Computed distance to the site's neighbours and gap between filled and empty levels: phosphorus-doped crystals that contain nitrogen

For 9 phosphorus-doped crystals that contain nitrogen, the distance to the site's neighbours and gap between filled and empty levels were calculated with PBEsol. The calculations were run in the unnamed plane-wave code, and the results are collected in the table.

| crystal | crystal structure | defect | mean distance to neighbours (Å) | gap between filled and empty levels (eV) |
|---|---|---|---|---|
| CuBC4N4 | P-43m | P-doped, cell of 40 atoms | 1.54 | 2.8 |
| ZrZnN2 | P3m1 | P-doped, cell of 36 atoms | 2.46 | 1.7 |
| ScGa5N6 | R3 | P-doped, cell of 24 atoms | 2.25 | 1.6 |
| Mg3N2 | P6_3/mmc | P-doped, cell of 70 atoms | 2.48 | 1.3 |
| GaN | zinc blende | P-doped, cell of 54 atoms | 2.19 | 1.3 |
| ZnGaNO | Pca2_1 | P-doped, cell of 32 atoms | 2.23 | 1.1 |
| BaHfN2 | P4/nmm | P-doped, cell of 32 atoms | 2.41 | 0.9 |
| BaCuN | C2/c | P-doped, cell of 36 atoms | 2.12 | 0.0 |
| Mg3BN3 | P4/mmm | P-doped, cell of 56 atoms | 2.37 | 0.0 |

No clear relation between distance to the site's neighbours and gap between filled and empty levels is seen in this table.